# Calculated volume per atom, Debye temperature and Young's modulus of crystals of space group P2_1/m that contain oxygen

Here we collect 8 crystals of space group P2_1/m that contain oxygen. For each one the table gives the volume per atom, Debye temperature and Young's modulus, calculated with MACE-MPA-0 using MACE. These results say nothing about whether each crystal can be made. A few of them exist only on paper.

| crystal | volume per atom (Å³) | elastic Debye temperature (K) | Young's modulus (GPa) |
|---|---|---|---|
| Li4H3IO3 | 14.4 | 263.56 | 21.0 |
| YCdBrO2 | 21.8 | 220.13 | 43.2 |
| TiVO4 | 17.0 | 397.30 | 68.0 |
| Y2O3 | 14.1 | 360.22 | 98.5 |
| LaScO3 | 16.3 | 399.56 | 114.2 |
| Y2Si2O7 | 13.3 | 537.01 | 146.6 |
| BeAlGaO4 | 11.1 | 604.02 | 156.4 |
| BeAl2O4 | 10.6 | 740.86 | 177.7 |

Crystals with a higher Debye temperature tend to have a smaller volume per atom, though not in every case. The tendency does not hold for TiVO4 and Li4H3IO3. The Debye temperature of TiVO4 is 397.30 K and that of Li4H3IO3 is 263.56 K, but the volume per atom of TiVO4 (17.0 Å³) is larger than that of Li4H3IO3 (14.4 Å³). Among these crystals, YCdBrO2 has the largest volume per atom (21.8 Å³) and BeAl2O4 the smallest (10.6 Å³).